Using VASP with r2SCAN, we calculated the volume per atom, density and effective hole mass of 6 crystals of space group I4/mmm. Here are the numbers.

```
crystal   volume per atom (Å³)  density (g/cm³)  hole mass (mₑ)
Na5Cl4F                  21.97             2.08            2.02
Ti2Pb3O7                 13.34             8.61            0.48
Sr2TiO4                  13.66             4.98            1.50
Sc4InN5                  11.73             5.16            0.39
BaAg2S2                  22.71             6.10            0.96
NaAgSe                   31.26             3.72            0.96
```

On the whole, the density goes down as the effective hole mass goes up: where the effective hole mass is larger, the density is mostly lower. For Ti2Pb3O7 against Sc4InN5 it works the other way: the larger effective hole mass belongs to Ti2Pb3O7 (0.48 mₑ against 0.39 mₑ), but the density of Ti2Pb3O7 is higher (8.61 g/cm³ against 5.16 g/cm³). Looking at the density, Ti2Pb3O7 comes out on top with 8.61 g/cm³, and Na5Cl4F comes last with 2.08 g/cm³.